Calculations with PBEsol in VASP 6.6.1 supplied the mean nearest-neighbour distance, density and formation energy shown for the 19 crystals that contain tungsten in this table. No calculation lies behind the mean atomic mass, which is determined by the composition given in the formula.

```
crystal     structure  mean nearest-neighbour distance (Å)  density (g/cm³)  formation energy (eV/atom)  mean atomic mass (u)
NaTiAgWO6          R3                               1.9661             6.71                      -2.141                 45.86
Zr2NbWC4         C2/m                               2.2278             9.13                      -0.654                 63.40
W2GeC            R-3m                               2.2706            14.11                       0.118                113.08
TaAl6W          P-6m2                               2.7685             7.12                      -0.046                 65.84
Zr2HfW3N6         P-6                               2.0579            11.91                      -1.243                 83.04
TaWMoP3            R3                               2.4602            10.48                      -0.741                 92.28
Hf3Al2W3C4       P3m1                               2.2904            12.25                      -0.378                 99.08
CrW2Mo5N8          Pm                               2.1238            10.85                      -0.581                 63.22
SrHf2W2S6      P4/mmm                               2.5048             7.87                      -1.054                 91.33
Mg14GaW          Amm2                               2.9847             2.99                       0.138                 37.11
ReWO6            Cmmm                               1.8882             6.50                      -1.897                 58.26
NbW3O8           Cmmm                               1.9903             9.52                      -2.159                 64.37
GaW3            Pm-3n                               2.5489            16.99                       0.028                155.31
Nb2WCN2          Immm                               2.1662            10.66                      -0.595                 68.28
TiWO5            I4mm                               1.8490             4.25                      -2.443                 44.53
Pd3W3SiGe2        P-6                               2.4584            13.05                      -0.058                116.01
WMoN2              R3                               2.1624            12.93                      -0.527                 76.95
W2SiGeO8         P3m1                               1.7368             3.76                      -1.739                 49.70
Ti2CuW2            Cm                               2.6473            11.60                       0.103                105.39
```

The density and the mean atomic mass move largely in step, and a higher mean atomic mass is found mostly among the crystals whose density is higher. Among the crystals that break the pattern are CrW2Mo5N8 and SrHf2W2S6, where a higher density for CrW2Mo5N8 (10.85 g/cm³ against 7.87 g/cm³) goes with a lower mean atomic mass (63.22 u against 91.33 u). The atoms of SrHf2W2S6 are heavier than those of CrW2Mo5N8, yet SrHf2W2S6 is less dense. The explanation is the volume per atom, which is 19.3 Å³ for SrHf2W2S6 and only 9.7 Å³ for CrW2Mo5N8. The density ranges from 2.99 g/cm³ for Mg14GaW to 16.99 g/cm³ for GaW3. Taking only the 5 crystals that contain oxygen, the density averages 6.15 g/cm³, whereas the others average 10.85 g/cm³.